Formation energy and minimum direct gap of crystals that contain aluminium

We calculated the formation energy and minimum direct gap of 11 crystals that contain aluminium with LDA, running the calculations in VASP. The table gathers the results. The mean atomic mass is listed for convenience. It is taken from the formula, not from the calculations.

| crystal | structure | formation energy (eV/atom) | mean atomic mass (u) | minimum direct gap (eV) |
|---|---|---|---|---|
| AlGeTe3 | P-31m | -0.22 | 96.5 | 0.896 |
| AlGa2P3 | Cc | -0.48 | 43.2 | 1.823 |
| Ga3AlN4 | Cm | -1.04 | 36.5 | 2.657 |
| ScAlGaInO6 | R3 | -2.86 | 35.2 | 3.283 |
| Al2Ga2As3P | R3m | -0.41 | 56.1 | 1.161 |
| AlGa2InP4 | Pm | -0.39 | 50.6 | 1.156 |
| AlGaIn2O6 | Cm | -2.27 | 42.2 | 1.991 |
| Al3GaSe6 | R3 | -0.73 | 62.4 | 0.847 |
| AlGaInAs3 | P3m1 | -0.31 | 72.7 | 0.190 |
| Al4AsP3 | Amm2 | -0.57 | 34.5 | 1.291 |
| AlN | wurtzite | -1.74 | 20.5 | 4.368 |

Of all the crystals listed, AlGeTe3 has the highest formation energy and ScAlGaInO6 the lowest formation energy, with -0.22 eV/atom and -2.86 eV/atom. In this table, minimum direct gap and formation energy tend to pull against each other, with a larger minimum direct gap in most cases pairing with a lower formation energy. Al2Ga2As3P and Al3GaSe6 run against this tendency. Al2Ga2As3P has the larger minimum direct gap of the two (1.161 eV and 0.847 eV), while its formation energy is higher (-0.41 eV/atom and -0.73 eV/atom). Group the crystals by whether they contain phosphorus. The 4 that do have a mean formation energy of -0.46 eV/atom, the others one of -1.31 eV/atom.